I calculated the mean nearest-neighbour distance and density of 15 crystals that contain silver with CHGNet 0.3.0, using the chgnet package, and the values are collected below. The mean atomic mass is taken from the formula and is not an output of the calculations. Calculations of this kind leave open whether all of these crystals can be made. Some have only been proposed on paper.

```
crystal             mean nearest-neighbour distance (Å)  mean atomic mass (u)  density (g/cm³)
BaAg5 (P6/mmm)                                     2.98                   113            7.920
Ag3Sn (Pmmn)                                       2.97                   111            9.416
Cs2AgBiCl6 (Fm-3m)                                 2.96                    80            4.025
MgAg (CsCl type)                                   2.89                    66            5.895
AgBiTeSe (R3m)                                     2.85                   131            6.723
NiCu3Ag2Sn2 (Amm2)                                 2.68                    88            9.072
AlNi2Ag (F-43m)                                    2.57                    63            8.002
ZnAg2SnS4 (I-42m)                                  2.44                    66            4.646
Cs2GaAgF6 (Fm-3m)                                  2.25                    56            5.109
NbInAg2O5 (P4mm)                                   2.12                    56            6.171
TaAgO3 (R-3c)                                      2.10                    67            8.962
VInAg2O5 (P4mm)                                    2.09                    51            6.437
AgSbO3 (R-3)                                       2.09                    56            6.419
TiAg2MoO6 (P4/mmm)                                 2.07                    46            6.237
Hf2AgSbO6 (R3)                                     2.06                    68            7.439
```

Broadly, the mean nearest-neighbour distance rises with the mean atomic mass across the table, though not in every case. One exception is Hf2AgSbO6: its mean atomic mass is higher than that of Cs2GaAgF6 (68 u against 56 u), yet its mean nearest-neighbour distance is smaller (2.06 Å against 2.25 Å). BaAg5 has the largest mean nearest-neighbour distance in the table (2.98 Å), and Hf2AgSbO6 has the smallest mean nearest-neighbour distance (2.06 Å).